Calculated minimum direct gaps for crystals that contain bromine

I ran G0W0@PBEsol calculations in VASP 6.6.1 for 8 crystals that contain bromine and collected their minimum direct gaps in the table below. The geometries come from an earlier relaxation with r2SCAN. The mean atomic mass in the table is not a calculated result. It follows directly from the chemical formula.

```json
[
  {"crystal": "KBr", "structure": "rock salt", "mean atomic mass (u)": 59.5, "minimum direct gap (eV)": 7.0},
  {"crystal": "RbBr", "structure": "rock salt", "mean atomic mass (u)": 82.7, "minimum direct gap (eV)": 6.8},
  {"crystal": "K2SeBr6", "structure": "Fm-3m", "mean atomic mass (u)": 70.7, "minimum direct gap (eV)": 3.2},
  {"crystal": "CsSnBr3", "structure": "cubic perovskite", "mean atomic mass (u)": 98.3, "minimum direct gap (eV)": 1.1},
  {"crystal": "CsCaBr3", "structure": "cubic perovskite", "mean atomic mass (u)": 82.5, "minimum direct gap (eV)": 6.9},
  {"crystal": "CsPbBr3", "structure": "cubic perovskite", "mean atomic mass (u)": 116.0, "minimum direct gap (eV)": 2.6},
  {"crystal": "NaBr", "structure": "rock salt", "mean atomic mass (u)": 51.4, "minimum direct gap (eV)": 6.7},
  {"crystal": "LiBr", "structure": "rock salt", "mean atomic mass (u)": 43.4, "minimum direct gap (eV)": 7.2}
]
```

LiBr has the largest minimum direct gap in the table, at 7.2 eV, and CsSnBr3 the smallest minimum direct gap, at 1.1 eV. In general, a larger minimum direct gap goes with a lower mean atomic mass in this set, with some exceptions. An example against the trend: RbBr has a larger minimum direct gap than K2SeBr6, 6.8 eV compared with 3.2 eV, and still a higher mean atomic mass, 82.7 u compared with 70.7 u. The 3 crystals that contain caesium have a mean minimum direct gap of 3.5 eV. For the others the mean is 6.2 eV.